### Table of band gap, effective electron mass, density and volume per atom for crystals of four elements

For 11 crystals of four elements, band gap, effective electron mass, density and volume per atom were computed with PBE, using VASP, and are collected below.

| crystal | band gap (eV) | electron mass (mₑ) | density (g/cm³) | volume per atom (Å³) |
|---|---|---|---|---|
| Sc2Ga3InN6 (P3m1) | 0.66 | 0.270 | 6.3 | 10.9 |
| Ba3AsPO8 (R3m) | 4.12 | 0.514 | 5.2 | 15.8 |
| LuScB2O6 (R-3) | 4.38 | 1.956 | 5.1 | 10.9 |
| BaMgC2O6 (R-3m) | 4.06 | 0.957 | 3.7 | 12.6 |
| Mg2Cd3Hg3Te8 (P222) | 0.39 | 0.042 | 5.8 | 36.0 |
| Sc4AlInN6 (Cm) | 0.79 | 0.394 | 5.0 | 11.3 |
| K3Nb2SbO9 (P4/mmm) | 0.80 | 0.307 | 4.8 | 13.0 |
| Ba2Li2Mg2O5 (P-3m1) | 1.68 | 0.676 | 4.7 | 13.5 |
| ZrHfGe2O8 (Pmmm) | 0.95 | 0.255 | 6.5 | 11.5 |
| CaZrSeO2 (Amm2) | 1.87 | 0.462 | 4.3 | 18.8 |
| NaSn2BiO6 (C2/m) | 1.89 | 0.588 | 5.5 | 17.1 |

Set side by side, effective electron mass and band gap mostly move in the same direction, a larger effective electron mass going with a larger band gap. Compared with ZrHfGe2O8, Sc4AlInN6 has a larger effective electron mass, 0.394 mₑ against 0.255 mₑ, and nevertheless a smaller band gap, 0.79 eV against 0.95 eV.